**Computed minimum direct gap and lattice parameter a of crystals with the wurtzite structure**

Each row is one of 7 crystals with the wurtzite structure. The columns give the minimum direct gap and lattice parameter a. These are calculated values, obtained with WC in Quantum ESPRESSO.

| crystal | minimum direct gap (eV) | a (Å) |
|---|---|---|
| LiF | 7.6 | 3.106 |
| AlN | 4.0 | 3.120 |
| GaN | 1.8 | 3.188 |
| BeTe | 2.8 | 3.958 |
| MgSe | 2.5 | 4.224 |
| AlSb | 0.9 | 4.340 |
| CdTe | 0.7 | 4.596 |

The lattice parameter a is largest for CdTe and smallest for LiF. The values are 4.596 Å and 3.106 Å. Crystals with a larger lattice parameter a mostly have a smaller minimum direct gap. There are exceptions. Compare BeTe and GaN. BeTe has the larger lattice parameter a, 3.958 Å against 3.188 Å. But its minimum direct gap is larger, 2.8 eV against 1.8 eV. The lattice parameter a is almost equal for LiF and AlN, at 3.106 Å and 3.120 Å. The minimum direct gap is not: 7.6 eV for LiF, 4.0 eV for AlN.